For 7 films with (110) faces, the table gives ionisation energy and minimum direct gap. The values come from PBE calculations that I run in Quantum ESPRESSO.

```
crystal        crystal structure    film  ionisation energy (eV)  minimum direct gap (eV)
AlCuTe2(110)               I-42d   6.5 Å                    5.12                    0.404
RbNaTiF6(110)              F-43m  12.0 Å                    8.33                    4.386
MgSnP2(110)                I-42d   8.4 Å                    5.43                    1.252
CsCl(110)              rock salt  22.5 Å                    5.46                    4.205
BP(110)              zinc blende  20.9 Å                    5.48                    1.427
Ga2InP3(110)              Cmc2_1  11.7 Å                    5.29                    1.556
BN(110)              zinc blende   6.4 Å                    6.52                    2.575
```

Of all the crystals here, RbNaTiF6(110) comes out with the largest minimum direct gap (4.386 eV), while AlCuTe2(110) has the smallest (0.404 eV). The minimum direct gap and the ionisation energy mostly go together. A larger minimum direct gap usually comes with a higher ionisation energy. CsCl(110) and BP(110) go against this: CsCl(110) has the larger minimum direct gap (4.205 eV against 1.427 eV), yet its ionisation energy is lower, 5.46 eV against 5.48 eV.